# Point defects in crystals that contain zinc: substitution energy and maximum atomic spin moment

Each row is one of 15 point defects in crystals that contain zinc, and the columns give its substitution energy and maximum atomic spin moment as calculated with r2SCAN using VASP.

```
crystal,crystal structure,defect,substitution energy (eV),max. spin moment of an atom (μB)
ZnGeO3,Pnma,"Ga-doped, cell of 40 atoms",1.28,0.1
InGaZnO4,R3m,"Ca-doped, cell of 28 atoms",-0.78,0.1
ZnN2O6,Pa-3,"Ge-doped, cell of 36 atoms",-0.86,0.1
TiZnO3,R3c,"In-doped, cell of 40 atoms",1.23,0.2
CaZnC2O6,R-3,"Ga-doped, cell of 40 atoms",2.81,0.2
ZnAg2SiS4,Pc,"As-doped, cell of 32 atoms",1.99,0.3
ZnGa2S4,I-4,"Cl-doped, cell of 35 atoms",1.31,0.3
ZnCdO2,P3m1,"N-doped, cell of 32 atoms",4.71,0.4
Zn2Cd2HgS5,R3m,"Cu-doped, cell of 40 atoms",1.91,0.4
MgZn5O6,Cm,"Cu-doped, cell of 36 atoms",2.60,0.7
Zn2Co3O8,P6_3mc,"Mg-doped, cell of 26 atoms",-2.50,0.7
Cu2ZnSnS4,I-4,"Ni-doped, cell of 32 atoms",1.19,1.1
ZnSnP2,I-42d,"W-doped, cell of 32 atoms",1.67,1.2
ZnO,zinc blende,"Pt-doped, cell of 32 atoms",5.66,1.3
ZnAg2I4,Pmn2_1,"Fe-doped, cell of 28 atoms",1.13,3.5
```

Knowing the maximum atomic spin moment of a crystal here tells you little about its substitution energy.

These are neutral defects, and their energies refer to exchange of atoms with the pure elements.